Table of maximum atomic spin moment and gap between filled and empty levels for point defects in crystals that contain aluminium

Below are the maximum atomic spin moment and gap between filled and empty levels of 9 point defects in crystals that contain aluminium. All values were calculated with rSCAN in VASP. Structural relaxation had been done separately, with PBEsol.

<table>
<tr><th>crystal</th><th>crystal structure</th><th>defect</th><th>max. spin moment of an atom (μB)</th><th>gap between filled and empty levels (eV)</th></tr>
<tr><td>Al2O3</td><td>R-3c</td><td>H interstitial, cell of 41 atoms</td><td>0.369</td><td>3.02</td></tr>
<tr><td>Al3GaB2N6</td><td>P31m</td><td>B vacancy, cell of 35 atoms</td><td>0.503</td><td>0.87</td></tr>
<tr><td>Al2B3N5</td><td>R3m</td><td>B vacancy (site 3 of 3), cell of 39 atoms</td><td>0.597</td><td>0.44</td></tr>
<tr><td>Al2AsP</td><td>P-4m2</td><td>Al-on-As antisite, cell of 32 atoms</td><td>0.182</td><td>0.34</td></tr>
<tr><td>GaAl3N4</td><td>C222</td><td>Ga vacancy, −2.4% biaxial strain in the (110) plane, cell of 31 atoms</td><td>0.491</td><td>0.29</td></tr>
<tr><td>ScAlGa2N4</td><td>Pm</td><td>Pb-doped, cell of 32 atoms</td><td>0.209</td><td>0.22</td></tr>
<tr><td>Al6As5P</td><td>Cm</td><td>Al-on-As antisite (site 2 of 3), cell of 36 atoms</td><td>0.169</td><td>0.09</td></tr>
<tr><td>V3Al3N8</td><td>R3</td><td>Sn-doped, cell of 28 atoms</td><td>0.253</td><td>0.00</td></tr>
<tr><td>Al2SeS</td><td>–</td><td>Al-on-Se antisite, sheet, cell of 36 atoms</td><td>0.057</td><td>0.00</td></tr>
</table>

Crystals with a larger maximum atomic spin moment mostly had a larger gap between filled and empty levels as well. The B vacancy in Al2B3N5 and the H interstitial in Al2O3 went against this. The B vacancy in Al2B3N5 had the larger maximum atomic spin moment, 0.597 μB against 0.369 μB, but its gap between filled and empty levels, 0.44 eV, was smaller than the 3.02 eV of the H interstitial in Al2O3.